Calculated energy above the bulk and mean nearest-neighbour distance of single layers

This table holds calculated energy above the bulk and mean nearest-neighbour distance of 16 single layers. Method: PET-MAD-S 1.6+D3(BJ), program: UPET 0.3.1.

| crystal | energy above the bulk (J/m²) | mean nearest-neighbour distance (Å) |
|---|---|---|
| BiSb3Te3Se3 | 0.342 | 2.8509 |
| GeSnBi4Se8 | 0.363 | 2.8159 |
| ZnPbTeSe | 0.271 | 2.6793 |
| Sn2Se3S | 0.297 | 2.6484 |
| Sn3Se4S2 | 0.301 | 2.6391 |
| ZrSeS | 0.350 | 2.6086 |
| GaInTeSe | 0.285 | 2.6082 |
| ZrSnS4 | 0.320 | 2.5685 |
| WAsBr | 0.518 | 2.5659 |
| Hf2TiS6 | 0.383 | 2.4760 |
| Pt2SnSe4S2 | 0.366 | 2.4699 |
| Mo3Se2S4 | 0.451 | 2.4291 |
| Mo2SeS3 | 0.441 | 2.4220 |
| NbReMo2S8 | 0.476 | 2.4003 |
| BiSbN2F2 | 0.524 | 2.0600 |
| GaB3AsN3 | 0.356 | 1.5586 |

The energy above the bulk is highest for BiSbN2F2, at 0.524 J/m², and lowest for ZnPbTeSe, at 0.271 J/m². Where the energy above the bulk is higher, the mean nearest-neighbour distance is usually smaller. An exception: WAsBr has a higher energy above the bulk than GaB3AsN3 (0.518 J/m² against 0.356 J/m²), while its mean nearest-neighbour distance is larger (2.5659 Å against 1.5586 Å). GeSnBi4Se8 is also an exception. Its energy above the bulk is higher than that of GaInTeSe (0.363 J/m² against 0.285 J/m²), yet its mean nearest-neighbour distance is larger (2.8159 Å against 2.6082 Å). 3 crystals here contain tellurium. Their energy above the bulk averages 0.299 J/m², against 0.396 J/m² for the others. A similar energy above the bulk need not mean a similar mean nearest-neighbour distance. GeSnBi4Se8 has 0.363 J/m² and 2.8159 Å, GaB3AsN3 has 0.356 J/m² and 1.5586 Å.